# Results for crystals that contain barium: densities of states near the Fermi level

Calculations with PW91 in SIESTA 5.4.2 give the densities of states near the Fermi level of 11 crystals that contain barium. The table collects the results. The geometries were not relaxed with the same method. They had been relaxed with PBE in advance. One column differs in kind. The mean atomic mass follows from the formula and is not a calculated result.

| crystal | mean atomic mass (u) | DOS within 0.2 eV of the Fermi level (states/eV per atom) |
|---|---|---|
| Ba2CuTe3 (P-6) | 120.17 | 0.9 |
| Ba2Pd4Sb3P (P4mm) | 109.66 | 0.5 |
| BaPd2As2 (I4/mmm) | 100.00 | 0.4 |
| Ba2CuSe3 (P-6) | 95.85 | 0.8 |
| Ba2TiSnSe6 (Pmm2) | 91.51 | 0.3 |
| BaCoCuAs2 (I-4m2) | 81.93 | 0.8 |
| Ba2LaIrO6 (Fm-3m) | 70.18 | 0.4 |
| BaAlCdSi2 (P3m1) | 66.58 | 0.5 |
| BaSrHfNbO6 (F-43m) | 59.23 | 0.2 |
| Ba2TiNbO6 (P4/mmm) | 51.14 | 0.2 |
| BaLi2Si (Pmmn) | 44.82 | 0.1 |

The mean atomic mass and the density of states near the Fermi level tend to rise together. Where the mean atomic mass is higher, the density of states near the Fermi level is mostly higher too. Not every pair follows this. BaPd2As2 has a mean atomic mass of 100.00 u, and BaCoCuAs2 one of 81.93 u. The density of states near the Fermi level of BaPd2As2 is lower, however, at 0.4 states/eV per atom compared with 0.8 states/eV per atom. The same holds for Ba2TiSnSe6 and BaAlCdSi2. The mean atomic mass of Ba2TiSnSe6 is 91.51 u, and that of BaAlCdSi2 is 66.58 u. Thus Ba2TiSnSe6 has the higher mean atomic mass. Its density of states near the Fermi level of 0.3 states/eV per atom is nevertheless lower than the 0.5 states/eV per atom of BaAlCdSi2. Of the crystals listed, 3 contain copper. Their mean density of states near the Fermi level is 0.8 states/eV per atom. The mean for the remainder is 0.3 states/eV per atom.

The results say nothing about whether every crystal here can be made. Several may exist only on paper.